Below you will find 10 point defects in crystals that contain nitrogen, together with their maximum atomic spin moment and maximum gap near the Fermi level. These numbers were calculated using VASP and TPSS. A separate method, r2SCAN, was used to relax the crystal structures before these calculations were run.

| crystal | crystal structure | defect | max. spin moment of an atom (μB) | max. gap near the Fermi level (eV) |
|---|---|---|---|---|
| Si3N4 | P6_3/m | N vacancy (site 2 of 2), cell of 27 atoms | 0.11 | 2.4 |
| Zr3Ge3N8 | C2 | Al-doped, cell of 28 atoms | 0.12 | 1.7 |
| HfSi5N8 | I-4 | N vacancy (next to 2 Si), cell of 27 atoms | 0.16 | 1.1 |
| LiGe2N3 | Cmc2_1 | Sb-doped, cell of 36 atoms | 0.20 | 1.8 |
| MgSiN2 | Pna2_1 | Na-doped, cell of 32 atoms | 0.23 | 3.6 |
| Si5SnN8 | Pm | Se-doped, cell of 28 atoms | 0.28 | 0.8 |
| SiGe5N8 | Pm | 20% Sb | 0.30 | 0.5 |
| BN | – | Ge-doped, sheet, cell of 32 atoms | 0.36 | 2.6 |
| Ca2BrN | R-3m | Ca vacancy, cell of 27 atoms | 0.39 | 2.1 |
| Si2N2O | Cmc2_1 | V-doped, cell of 40 atoms | 0.92 | 1.7 |

Knowing the maximum gap near the Fermi level of a crystal in this table tells us little about its maximum atomic spin moment. The largest maximum atomic spin moment in this table is that of V-doped Si2N2O, 0.92 μB, while the smallest is that of the N vacancy in Si3N4, 0.11 μB.